# Crystals of space group P-43m: calculated Debye temperature, elastic constant C12, volume per atom and longitudinal speed of sound

We calculated the Debye temperature, elastic constant C12, volume per atom and longitudinal speed of sound of 9 crystals of space group P-43m with r2SCAN+rVV10, using VASP 6.6.1, and the results are collected in the following table.

```
crystal   elastic Debye temperature (K)  C12 (GPa)  volume per atom (Å³)  longitudinal speed of sound (km/s)
H4BrN                             347.9       14.8                10.498                               4.069
GaIn3Sb4                          211.6       35.7                33.151                               3.724
GaIn3As4                          268.4       48.2                26.681                               4.374
SiGe7                             396.5       50.9                22.370                               5.594
In4AsP3                           286.4       53.6                26.131                               4.720
GaIn3P4                           333.7       57.4                24.040                               5.233
Si5Ge3                            506.3       58.7                20.960                               7.040
In4AsN3                           311.3       93.1                18.229                               4.972
GaIn3N4                           415.9      139.1                14.389                               5.996
```

Among the crystals considered, GaIn3Sb4 has the largest volume per atom (33.151 Å³) and H4BrN the smallest (10.498 Å³). As a rule, though not without exceptions, crystals whose Debye temperature is higher have a smaller volume per atom. Not all crystals follow this pattern. The Debye temperature is higher for Si5Ge3 (506.3 K) than for H4BrN (347.9 K), whereas the volume per atom of Si5Ge3 (20.960 Å³) is larger than that of H4BrN (10.498 Å³).